### Table of elastic constant C13 and volume per atom for crystals of space group P-3m1

This table holds calculated elastic constant C13 and volume per atom for 18 crystals of space group P-3m1. The calculations used PET-OMAD-S and were run in UPET.

| crystal | C13 (GPa) | volume per atom (Å³) |
|---|---|---|
| CaLa2Hf | 17 | 31.6 |
| Na2HgCl3 | 25 | 23.6 |
| CaMg2As2 | 26 | 22.9 |
| BaCd2P2 | 33 | 24.8 |
| CaBe2As2 | 35 | 17.3 |
| BaAl2C2 | 52 | 15.1 |
| NiCuSb2 | 69 | 17.9 |
| InAg2Au | 82 | 18.1 |
| ScGaInN3 | 87 | 11.0 |
| AgPt | 114 | 15.7 |
| Cu2Ir | 120 | 12.5 |
| Hf2TiC2N | 134 | 11.2 |
| NbAl2Ru3 | 144 | 13.9 |
| K2W3O9 | 158 | 12.5 |
| W2MoO9 | 184 | 13.7 |
| HfTi2N3 | 185 | 10.0 |
| RhRu | 198 | 13.4 |
| Ta2VC3 | 217 | 10.2 |

Crystals with a higher elastic constant C13 mostly have a smaller volume per atom. W2MoO9 does not follow this: its elastic constant C13 is higher than that of ScGaInN3 (184 GPa against 87 GPa), yet its volume per atom is larger (13.7 Å³ against 11.0 Å³).